The table below lists the maximum atomic spin moments of 11 crystals of space group C2/m that contain oxygen, calculated with r2SCAN in VASP 6.6.1. All calculations start from geometries relaxed with PBE+U. Unlike the other columns, the mean atomic mass is not obtained from the calculations but from the composition.

| crystal | max. spin moment of an atom (μB) | mean atomic mass (u) |
|---|---|---|
| Rb3FeO3 | 3.89 | 51.5 |
| Sr2Cr3O8 | 2.26 | 35.3 |
| Ti3VIn2O9 | 1.00 | 37.9 |
| V7HgO12 | 1.91 | 37.5 |
| Ba4FeRe2O12 | 3.87 | 61.6 |
| CoNiW2O8 | 2.70 | 51.1 |
| Ti3MnIn2O9 | 4.45 | 38.1 |
| K2Cr9O19 | 2.38 | 28.3 |
| Cs2Ta4Fe2O13 | 3.64 | 62.3 |
| V2Cr2Cu2O11 | 1.74 | 29.9 |
| Sr2CoSbO6 | 3.02 | 45.2 |

Of the crystals in the table, Ti3MnIn2O9 has the largest maximum atomic spin moment (4.45 μB) and Ti3VIn2O9 the smallest (1.00 μB). In most cases, a crystal with a larger maximum atomic spin moment also has a higher mean atomic mass. Comparing K2Cr9O19 with Ti3VIn2O9 gives a counterexample. The maximum atomic spin moment is larger for K2Cr9O19 (2.38 μB against 1.00 μB), while the mean atomic mass is lower (28.3 u against 37.9 u). Likewise, Ti3MnIn2O9 does not follow the tendency when set beside Cs2Ta4Fe2O13. Its maximum atomic spin moment is larger (4.45 μB against 3.64 μB for Cs2Ta4Fe2O13), and yet its mean atomic mass (38.1 u) is lower than that of Cs2Ta4Fe2O13 (62.3 u). Of the crystals in the table, 3 contain vanadium. Their mean maximum atomic spin moment is 1.55 μB, while that of the other crystals is 3.28 μB.